# Crystals of space group R-3m that contain silicon and their computed volume per atom, density, lattice parameter c and Fermi velocity

Here we have 7 crystals of space group R-3m that contain silicon. Their volume per atom, density, lattice parameter c and Fermi velocity were computed with PBEsol, using SIESTA 5.4.2.

<table>
<tr><th>crystal</th><th>volume per atom (Å³)</th><th>density (g/cm³)</th><th>c (Å)</th><th>mean Fermi velocity (×10⁵ m/s)</th></tr>
<tr><td>CdSi2</td><td>19.96</td><td>4.7</td><td>14.87</td><td>11.5</td></tr>
<tr><td>TaVSi2</td><td>15.38</td><td>7.8</td><td>16.86</td><td>3.7</td></tr>
<tr><td>TaMoSi2</td><td>15.97</td><td>8.7</td><td>17.14</td><td>3.8</td></tr>
<tr><td>TiTaSi2</td><td>16.30</td><td>7.3</td><td>17.70</td><td>4.1</td></tr>
<tr><td>MgSiP2</td><td>16.59</td><td>2.9</td><td>18.82</td><td>5.8</td></tr>
<tr><td>LaNi2Si</td><td>16.98</td><td>7.0</td><td>14.86</td><td>4.2</td></tr>
<tr><td>SrSi2</td><td>24.40</td><td>3.3</td><td>16.62</td><td>4.6</td></tr>
</table>

- There is a clear tendency in the table for a higher density to come with a lower Fermi velocity.
- The tendency does not hold for CdSi2 compared with MgSiP2. Although the density of CdSi2 is higher, at 4.7 g/cm³ against 2.9 g/cm³, its Fermi velocity of 11.5 ×10⁵ m/s is higher than the 5.8 ×10⁵ m/s of MgSiP2.
- Among the crystals that contain tantalum, 3 in number, the mean Fermi velocity is 3.9 ×10⁵ m/s. For the other crystals it is 6.5 ×10⁵ m/s.
- Looking at the Fermi velocity, CdSi2 sits at the top with 11.5 ×10⁵ m/s, while TaVSi2 is at the bottom with 3.7 ×10⁵ m/s.